### Mean nearest-neighbour distance, work function and density of states near the Fermi level for a set of films that contain copper

PBE calculations performed in GPAW provide the mean nearest-neighbour distance, work function and density of states near the Fermi level of the 9 films that contain copper collected here.

\begin{tabular}{lrrrrr}
\hline
crystal & crystal structure & film & mean nearest-neighbour distance (Å) & work function (eV) & DOS within 0.2 eV of the Fermi level (states/eV per atom) \\
\hline
Al3Cu5Bi2(110) & – & 10 Å, Bi at the surface & 2.59 & 3.5 & 0.45 \\
CuSn(001) & – & 7 Å, Sn at the surface & 2.53 & 3.7 & 0.28 \\
TiAl4Cu(100) & P4/nmm & 8.0 Å & 2.53 & 3.7 & 0.52 \\
ScCu3(100) & I4/mmm & 5.9 Å & 2.64 & 3.8 & 0.59 \\
In4CuAg(100) & I422 & 10.3 Å & 2.77 & 3.9 & 0.50 \\
CuPtSn2(010) & Pnnm & 10.7 Å & 2.68 & 4.4 & 0.61 \\
AlCu(001) & – & 7 Å, Al at the surface & 2.53 & 4.4 & 0.48 \\
NiCu2Sn(001) & Cmcm & 6.5 Å & 2.61 & 4.5 & 0.57 \\
MgCu2SnSe4(100) & C2/m & 19.0 Å & 2.56 & 5.4 & 0.32 \\
\hline
\end{tabular}

Work function and mean nearest-neighbour distance do not appear to be related in any clear way here. Among the entries, 4 crystals contain tin. Their mean work function is 4.5 eV, against 3.9 eV for the rest of the table. MgCu2SnSe4(100) and Al3Cu5Bi2(110) mark the two ends of the work function range, at 5.4 eV and 3.5 eV respectively.